Calculations with HSE06 in VASP gave the band gap, ionisation energy and electron affinity of 10 films with (010) faces shown in the table. All structures had been relaxed beforehand using PBEsol.

```
crystal	crystal structure	film	band gap (eV)	ionisation energy (eV)	electron affinity (eV)
Al5InP6(010)	Cm	5.9 Å	1.154	6.130	5.0
In3Sb2As(010)	Imm2	6.8 Å	0.819	5.114	4.3
HfSnS3(010)	Pnma	7.4 Å	2.228	6.350	4.1
ScInN2(010)	C2/m	8.1 Å	0.588	4.650	4.1
AlIn4Sb3As2(010)	Cm	8.9 Å	1.553	5.186	3.6
CdBiBrO2(010)	P2_1/m	4.2 Å	4.133	7.375	3.2
Li2AgCl3(010)	Immm	5.2 Å	4.729	7.010	2.3
HfO2(010)	P2_1/c	7.8 Å	3.004	4.684	1.7
Mg5ZnO6(010)	Cmmm	19.0 Å	3.949	5.490	1.5
CsHClF(010)	Ima2	6.9 Å	6.423	7.767	1.3
```

Crystals with a larger band gap tend to have a higher ionisation energy. HfO2(010) and Al5InP6(010) do not follow this tendency. The band gap of HfO2(010) is larger (3.004 eV vs. 1.154 eV), yet its ionisation energy is lower than that of Al5InP6(010) (4.684 eV vs. 6.130 eV).

Ionisation energy: maximum 7.767 eV for CsHClF(010), minimum 4.650 eV for ScInN2(010). Crystals that contain indium (4 entries) have a mean ionisation energy of 5.270 eV, the others one of 6.446 eV.